**Density, volume per atom and formation energy of crystals that contain carbon, computed values**

The table below lists the density, volume per atom and formation energy of 10 crystals that contain carbon, all calculated with PBEsol in the unnamed code.

\begin{tabular}{lrrr}
\hline
crystal & density (g/cm³) & volume per atom (Å³) & formation energy (eV/atom) \\
\hline
Hf4VC5 (R-3m) & 11.904 & 11.508 & -0.855 \\
ZrTa5Si3C3 (Cm) & 11.029 & 14.005 & -0.495 \\
VAlC2 (R-3m) & 4.676 & 9.051 & -0.033 \\
CdHgC2N4 (P-3m1) & 6.074 & 13.431 & 0.277 \\
Cr3RuCN3 (P3m1) & 7.724 & 8.360 & -0.314 \\
Zr3Ta2CN4 (I4/mmm) & 10.229 & 11.422 & -1.379 \\
Hf2Al4C5 (R-3m) & 6.773 & 11.701 & -0.425 \\
Ge3Sn4C (P-43m) & 5.863 & 24.950 & 0.354 \\
Nb4CN3 (Fmm2) & 8.192 & 10.786 & -1.084 \\
TiMo3C3N (P3m1) & 7.879 & 10.162 & -0.292 \\
\hline
\end{tabular}

In general, a higher formation energy goes along with a lower density in this set. The tendency does not hold for every pair. Hf4VC5 has the higher formation energy (−0.855 eV/atom against −1.379 eV/atom for Zr3Ta2CN4), yet its density of 11.904 g/cm³ is higher than that of Zr3Ta2CN4, at 10.229 g/cm³.

Another case of this kind is found in ZrTa5Si3C3 and Nb4CN3. At −0.495 eV/atom, the formation energy of ZrTa5Si3C3 is higher than the −1.084 eV/atom of Nb4CN3, but the density of ZrTa5Si3C3, 11.029 g/cm³, is higher than the 8.192 g/cm³ of Nb4CN3. Of all the crystals in the table, Ge3Sn4C shows the highest formation energy (0.354 eV/atom) and Zr3Ta2CN4 the lowest (−1.379 eV/atom).